Calculated values of density of states near the Fermi level, distance to the site's neighbours and change in volume per atom for 12 antimony-doped crystals that contain sulfur follow. All runs used r2SCAN+D3(BJ) in the unnamed plane-wave code.

| crystal | crystal structure | defect | DOS within 0.4 eV of the Fermi level (states/eV per atom) | mean distance to neighbours (Å) | change in volume (%) |
|---|---|---|---|---|---|
| TaS2 | R-3m | Sb-doped, cell of 24 atoms | 0.4 | 2.5669 | 3.87 |
| NbS2 | P6_3/mmc | Sb-doped, cell of 24 atoms | 0.5 | 2.6167 | 3.58 |
| NbSnSeS3 | Cm | Sb-doped, cell of 36 atoms | 0.3 | 2.4740 | 2.18 |
| TiPdMoS6 | Cm | Sb-doped, cell of 27 atoms | 0.3 | 2.7681 | 1.52 |
| Nb2WMoS8 | Pmm2 | Sb-doped, cell of 48 atoms | 0.3 | 2.5605 | 1.02 |
| NbWSe2S2 | P3m1 | Sb-doped, cell of 24 atoms | 0.3 | 2.9407 | 0.74 |
| Hf2TaSnS8 | P3m1 | Sb-doped, cell of 48 atoms | 0.2 | 2.5730 | 0.60 |
| TaW3Te2S6 | P3m1 | Sb-doped, cell of 36 atoms | 0.2 | 3.0031 | −0.45 |
| Pt3SnSe6S2 | P3m1 | Sb-doped, cell of 48 atoms | 0.2 | 2.6385 | −0.59 |
| PtTeS | P-3m1 | Sb-doped, cell of 24 atoms | 0.4 | 2.6611 | −0.62 |
| Zr2HfTe2Se2S2 | C2 | Sb-doped, cell of 27 atoms | 0.2 | 2.8147 | −0.63 |
| Hf2TeSe2S | P3m1 | Sb-doped, cell of 24 atoms | 0.2 | 2.9281 | −0.65 |

Change in volume per atom and density of states near the Fermi level mostly rise together here. Compare Sb-doped NbSnSeS3 and Sb-doped PtTeS: the change in volume per atom is 2.18 % against −0.62 %, the density of states near the Fermi level 0.3 states/eV per atom against 0.4 states/eV per atom, so Sb-doped NbSnSeS3 combines a larger change in volume per atom with a density of states near the Fermi level that is lower. Sb-doped PtTeS and Sb-doped Zr2HfTe2Se2S2 have nearly the same change in volume per atom (−0.62 % and −0.63 %) but clearly different density of states near the Fermi level: 0.4 states/eV per atom against 0.2 states/eV per atom.